The table below lists the volume per atom and density of 6 crystals that contain carbon, all calculated with AM05 in VASP.

| crystal | volume per atom (Å³) | density (g/cm³) |
|---|---|---|
| SiC (zinc blende) | 10.331 | 3.2 |
| Cd3Si3B2C2 (P-6m2) | 14.223 | 5.5 |
| Ga2CO (P3m1) | 12.337 | 5.6 |
| Nb2GaC (P6_3/mmc) | 14.251 | 7.8 |
| TaNbC2 (P4/mmm) | 10.927 | 11.3 |
| HfW2C3 (P-3m1) | 10.711 | 15.0 |

Looking at volume per atom alone, Nb2GaC leads with 14.251 Å³, and SiC trails with 10.331 Å³. Whatever connection there may be between volume per atom and density, it does not show up in these numbers. Every density in this comparison comes from one relation, the mean atomic mass divided by the volume per atom. Expressed in u and Å³, the ratio times 1.6605 gives g/cm³.